**Computed density and mean nearest-neighbour distance of crystals of space group I-4m2**

This table gives calculated values of the density and mean nearest-neighbour distance for 17 crystals of space group I-4m2. The calculations used MACE-MPA-0 and were carried out in MACE. The mean atomic mass requires no calculation of the crystal, since it is fixed by the chemical formula.

```
crystal      density (g/cm³)  mean nearest-neighbour distance (Å)  mean atomic mass (u)
CO2                     2.94                                1.404                    15
Sc3Si2N3O4              4.20                                1.924                    25
LaNbSi2O8               4.70                                1.761                    35
Al3Ga2P5                3.00                                2.381                    38
FeSbO4                  5.16                                2.002                    40
ZrHfSiGeO8              5.93                                1.776                    42
NbRuO4                  5.68                                2.027                    43
ZrSnO4                  5.17                                2.087                    46
Mn2NiSi                 7.24                                2.497                    49
Mg2BiSbN4               6.95                                2.280                    54
Al2InAs3                4.31                                2.516                    66
RuMoN                   9.98                                2.029                    70
Si2Pb                   5.43                                2.550                    88
ZrHfSe4                 5.90                                2.658                    98
Ga2InSb3                5.39                                2.723                   103
GeSb2Te2Se2             6.01                                2.881                   104
Pd3Pt3Sb2              14.00                                2.815                   144
```

The largest mean nearest-neighbour distance in the table belongs to GeSb2Te2Se2, with 2.881 Å. The smallest mean nearest-neighbour distance is that of CO2, with 1.404 Å. A larger mean nearest-neighbour distance is, for the most part, accompanied by a higher mean atomic mass. Al3Ga2P5 and NbRuO4 do not follow the tendency. The mean nearest-neighbour distance is 2.381 Å for Al3Ga2P5 and 2.027 Å for NbRuO4, so larger for Al3Ga2P5, while the mean atomic mass of Al3Ga2P5 (38 u) is lower than that of NbRuO4 (43 u).